**Calculated net spin moment per atom and density of states near the Fermi level for a set of crystals that contain nickel**

We report the net spin moment per atom and density of states near the Fermi level of 8 crystals that contain nickel. All values were obtained from PBE calculations performed with SIESTA 5.4.2. Structural relaxation preceded the present calculations and was carried out with PBEsol.

```
crystal            net moment per atom (μB)  DOS within 0.2 eV of the Fermi level (states/eV per atom)
Fe2CoNi (P4/mmm)                        2.0                                                       1.15
MnCo4Ni3 (P-4m2)                        1.4                                                       0.89
Fe2Ni3 (R-3m)                           1.4                                                       1.10
Co2NiIr (P3m1)                          1.1                                                       1.26
Fe2CoNiB2 (Fmm2)                        0.8                                                       0.90
Co4NiRu5 (P4/mmm)                       0.7                                                       1.56
VNiAs2 (Pmn2_1)                         0.2                                                       0.51
LaNi4Cu (P-6m2)                         0.1                                                       0.93
```

For the crystals listed, the density of states near the Fermi level shows no evident dependence on the net spin moment per atom. Of all entries, Co4NiRu5 shows the highest density of states near the Fermi level, 1.56 states/eV per atom, whereas the density of states near the Fermi level of VNiAs2, 0.51 states/eV per atom, is the lowest.